# Volume per atom, formation energy and bulk modulus of crystals of space group Cm

Below are volume per atom, formation energy and bulk modulus for 12 crystals of space group Cm. The values come from MACE-MPA-0 calculations run in MACE.

\begin{tabular}{lrrr}
\hline
crystal & volume per atom (Å³) & formation energy (eV/atom) & bulk modulus (GPa) \\
\hline
MnZnCd2Te4 & 34.08 & -0.3972 & 38 \\
GaIn2Sb3 & 33.90 & -0.1272 & 43 \\
AlGa2In3Sb6 & 32.84 & -0.1333 & 45 \\
Al2Ga4Sb3P3 & 25.08 & -0.2850 & 67 \\
MnHgS2 & 24.71 & -0.3410 & 47 \\
Al5CoPt & 14.49 & -0.3701 & 118 \\
Sc3Zn2InO8 & 12.88 & -2.6542 & 140 \\
MgZn4O5 & 12.37 & -1.8066 & 127 \\
SiGe4C5 & 12.08 & 0.5197 & 166 \\
Zn3Al2GaIn3O12 & 11.82 & -2.0561 & 157 \\
Zr3Ti3WN7 & 10.89 & -1.4833 & 241 \\
TaWCN & 10.62 & -0.4188 & 361 \\
\hline
\end{tabular}

The bulk modulus ranges from 38 GPa for MnZnCd2Te4 to 361 GPa for TaWCN. Sorting by bulk modulus brings out an inverse trend. A higher bulk modulus generally means a smaller volume per atom. Al2Ga4Sb3P3 and MnHgS2 go against this. Al2Ga4Sb3P3 has the higher bulk modulus (67 GPa against 47 GPa), yet its volume per atom is larger: 25.08 Å³ against 24.71 Å³. Split the table into the 3 crystals that contain antimony and the rest. The mean bulk modulus is 52 GPa in the first group and 155 GPa in the second.